# Data set on crystals that contain tantalum: densities of states near the Fermi level

This section reports the densities of states near the Fermi level of 9 crystals that contain tantalum. The values were calculated with SIESTA, using PBE. No calculation is involved in the mean atomic mass, which is determined by the formula.

| crystal | mean atomic mass (u) | DOS within 0.2 eV of the Fermi level (states/eV per atom) |
|---|---|---|
| TaNb2N3 (P-6m2) | 68.1 | 0.087 |
| Sr2LaTaAs4 (C2/m) | 99.3 | 0.202 |
| ZrTaCN (R3m) | 74.5 | 0.305 |
| TaMo2 (I4/mmm) | 124.3 | 0.435 |
| TaMoN (P3m1) | 97.0 | 0.636 |
| TaMo (Cmmm) | 138.4 | 0.722 |
| TaVW2 (P2/m) | 149.9 | 0.838 |
| Ta2Co (I4/mcm) | 140.3 | 0.885 |
| TiTaAg2 (P4/mmm) | 111.1 | 0.921 |

Of the crystals listed, TiTaAg2 has the highest density of states near the Fermi level, 0.921 states/eV per atom, and TaNb2N3 has the lowest density of states near the Fermi level, 0.087 states/eV per atom. When the crystals are compared in pairs, the one with the higher mean atomic mass usually also has the higher density of states near the Fermi level.

This does not hold for TaMo compared with TiTaAg2. With a higher mean atomic mass, 138.4 u versus 111.1 u, TaMo nonetheless has a lower density of states near the Fermi level, 0.722 states/eV per atom versus 0.921 states/eV per atom. The mean density of states near the Fermi level is 0.343 states/eV per atom among the 3 crystals that contain nitrogen and 0.667 states/eV per atom among those that do not.